For 8 crystals of space group P-3m1 that contain nitrogen we calculated the elastic constant C12, density and elastic constant C44 with PBE, using the unnamed code. The results are collected in the table below.

\begin{tabular}{lrrr}
\hline
crystal & C12 (GPa) & density (g/cm³) & C44 (GPa) \\
\hline
TaRuN2 & 222.80 & 12.3 & 139 \\
WMo3N4 & 213.40 & 10.8 & 209 \\
ZrTaN2 & 131.75 & 10.6 & 167 \\
TiTaN2 & 132.64 & 10.2 & 193 \\
NbMoN2 & 213.66 & 8.6 & 256 \\
TiMo2N3 & 172.34 & 7.8 & 253 \\
YIn2N3 & 97.57 & 7.3 & 70 \\
Sc2VN3 & 124.38 & 4.9 & 173 \\
\hline
\end{tabular}

- In most rows, a higher elastic constant C12 is paired with a higher density. Treat this as a tendency, not a rule.
- NbMoN2 and ZrTaN2 go against this tendency. The elastic constant C12 of NbMoN2 (213.66 GPa) is higher than that of ZrTaN2 (131.75 GPa), yet its density (8.6 g/cm³) is lower than the density of ZrTaN2 (10.6 g/cm³).
- Of the crystals listed, TaRuN2 has the highest elastic constant C12 (222.80 GPa) and YIn2N3 has the lowest elastic constant C12 (97.57 GPa).
- Group the rows into the 3 crystals that contain molybdenum and the rest. The first group has a mean elastic constant C12 of 199.80 GPa, the second a mean of 141.83 GPa.